### Crystals with the Heusler structure that contain nickel: Fermi velocity, mean nearest-neighbour distance and density of states near the Fermi level

We calculated the Fermi velocity, mean nearest-neighbour distance and density of states near the Fermi level of 8 crystals with the Heusler structure that contain nickel. The method was r2SCAN+rVV10, and the program was VASP. The column for mean atomic mass needs no calculation. The formula of each crystal determines it.

\begin{tabular}{lrrrr}
\hline
crystal & mean atomic mass (u) & mean Fermi velocity (×10⁵ m/s) & mean nearest-neighbour distance (Å) & DOS within 0.2 eV of the Fermi level (states/eV per atom) \\
\hline
HfAlNi2 & 81 & 4.071 & 2.607 & 0.68 \\
HfGaNi2 & 91 & 3.731 & 2.597 & 0.66 \\
Ni2PdSn & 86 & 6.051 & 2.606 & 0.56 \\
NiAg2Sn & 98 & 6.953 & 2.778 & 0.47 \\
Ni2AuSn & 108 & 7.161 & 2.648 & 0.49 \\
FeCoNi2 & 58 & 3.919 & 2.437 & 0.83 \\
Ni2CuSn & 75 & 6.529 & 2.556 & 0.51 \\
HfNi2Sn & 104 & 4.217 & 2.687 & 0.49 \\
\hline
\end{tabular}

Of all crystals listed, NiAg2Sn has the largest mean nearest-neighbour distance (2.778 Å). FeCoNi2 has the smallest mean nearest-neighbour distance (2.437 Å). Sorting by mean nearest-neighbour distance roughly sorts the crystals by mean atomic mass as well. Where the mean nearest-neighbour distance is larger, the mean atomic mass is usually higher. The trend does not hold for HfAlNi2 and HfGaNi2. HfAlNi2 has a larger mean nearest-neighbour distance than HfGaNi2 (2.607 Å and 2.597 Å). Its mean atomic mass of 81 u is still lower than the 91 u of HfGaNi2. NiAg2Sn and Ni2AuSn likewise depart from the tendency. Of the two, NiAg2Sn has the larger mean nearest-neighbour distance (2.778 Å against 2.648 Å). Its mean atomic mass (98 u) is still lower than that of Ni2AuSn (108 u).